### Calculated electron affinity and band gap for single layers

17 single layers. Columns: electron affinity and band gap. Values calculated with HSE06, run in the unnamed plane-wave code. Geometry from a prior relaxation with PBE.

```
crystal      electron affinity (eV)  band gap (eV)
MnBr2                           3.2           4.18
AlN                             2.1           4.00
GaAl3N4                         2.1           3.91
GaAlN2                          2.2           3.78
Ga3AlN4                         2.4           3.62
GaN                             2.6           3.41
CrClO                           4.4           3.36
ZnGe2O3                         2.4           3.05
ZnSn2O3                         2.5           2.97
PtSe2                           4.2           1.96
Hf4PtSe2S8                      4.8           1.72
SnSeS                           5.2           1.55
ZrSeS                           5.2           1.26
ZrSe2                           5.0           1.18
Sc2SnTe4                        4.4           1.11
Hf4PtTeSeS8                     4.8           0.72
GeSeS                           5.7           0.64
```

Crystals with a larger band gap mostly have a smaller electron affinity. Counterexample: band gap of MnBr2 is larger than that of Ga3AlN4 (4.18 eV, 3.62 eV), yet the electron affinity of MnBr2 is larger (3.2 eV, 2.4 eV). MnBr2 has the largest band gap in the table, 4.18 eV. GeSeS has the smallest, 0.64 eV.